## Table of change in volume per atom, substitution energy, distance to the site's neighbours and maximum gap near the Fermi level for point defects in crystals that contain oxygen

Each row of the table is one of 8 point defects in crystals that contain oxygen, with its change in volume per atom, substitution energy, distance to the site's neighbours and maximum gap near the Fermi level as obtained from r2SCAN calculations in the unnamed plane-wave code.

```
crystal    crystal structure                      defect  change in volume (%)  substitution energy (eV)  mean distance to neighbours (Å)  max. gap near the Fermi level (eV)
CuPb2TeO6               I4/m   P-doped, cell of 50 atoms                  4.61                     4.595                           2.3168                                0.37
Zr2HfTiO8               C222   Y-doped, cell of 36 atoms                  1.72                     2.763                           2.2366                                2.80
AlGaBi2O6                 R3  Mg-doped, cell of 40 atoms                 -2.50                    -1.273                           2.2197                                3.73
MgGeO3                   R-3  In-doped, cell of 40 atoms                  3.45                     5.519                           2.2051                                4.06
Ba3ZnN2O              P4/mmm  As-doped, cell of 28 atoms                  4.97                    -0.247                           2.1801                                0.99
MgZnSi2O6                 R3  Sb-doped, cell of 40 atoms                  4.57                     7.083                           2.0716                                3.06
SrZrO3                  Pnma  Ta-doped, cell of 40 atoms                 -0.73                     2.610                           2.0180                                4.07
Mg2GeO4               spinel  Sn-doped, cell of 56 atoms                  1.55                     0.686                           1.9561                                3.86
```

The change in volume per atom mostly runs against the maximum gap near the Fermi level, so that a larger maximum gap near the Fermi level tends to come with a smaller change in volume per atom. One exception is In-doped MgGeO3 compared with Mg-doped AlGaBi2O6: its maximum gap near the Fermi level is larger, 4.06 eV against 3.73 eV, but its change in volume per atom of 3.45 % is larger than the -2.50 % of Mg-doped AlGaBi2O6. Looking at the maximum gap near the Fermi level column, Ta-doped SrZrO3 comes out on top with 4.07 eV and P-doped CuPb2TeO6 at the bottom with 0.37 eV. Compare In-doped MgGeO3 and Ta-doped SrZrO3: the maximum gap near the Fermi level is nearly equal (4.06 eV and 4.07 eV), yet the change in volume per atom differs clearly (3.45 % and -0.73 %). If only the 3 crystals that contain magnesium are considered, the mean maximum gap near the Fermi level is 3.66 eV. The remaining crystals give a mean of 2.39 eV. All defects considered here are neutral. Their energies refer to atoms exchanged with the pure elements.